**Bulk modulus and Debye temperature for a set of crystals that contain calcium**

For 14 crystals that contain calcium, the table gives the bulk modulus and Debye temperature. These are calculated values, obtained with PET-OMat-S in UPET 0.3.1.

```
crystal      structure  bulk modulus (GPa)  elastic Debye temperature (K)
CaBe3O4          I-42m               140.6                         595.24
CaMnO3             R-3               127.0                         569.03
Ca2CoO3           Immm               115.2                         565.15
CaMnFeP2         I-4m2                83.1                         537.91
CaMg2P2          P-3m1                56.5                         494.18
CaLi3MnP3          R-3                45.4                         421.21
CaZn4Pd           Cmmm                71.7                         295.30
Ca3Te2Se         P-6m2                38.8                         246.82
Sr4Ca4Ge3Sn         Pm                30.2                         239.84
Sr2CaAsBr3      P4/mmm                32.6                         236.99
Ba2CaN2         I4/mmm                39.4                         231.60
CaMnPb          P4/nmm                40.8                         215.67
SrCa              R-3m                13.5                         152.28
Na3CaYTe4        P-43m                26.2                         134.48
```

- The highest bulk modulus in the table belongs to CaBe3O4, at 140.6 GPa. At the other end, SrCa has the lowest bulk modulus, at 13.5 GPa.
- By and large, the Debye temperature and the bulk modulus rise together here: where the Debye temperature is higher, the bulk modulus is usually higher too.
- A case that breaks the pattern is Sr4Ca4Ge3Sn. Its Debye temperature of 239.84 K is higher than the 215.67 K of CaMnPb, and yet its bulk modulus, at 30.2 GPa, is lower than the 40.8 GPa of CaMnPb.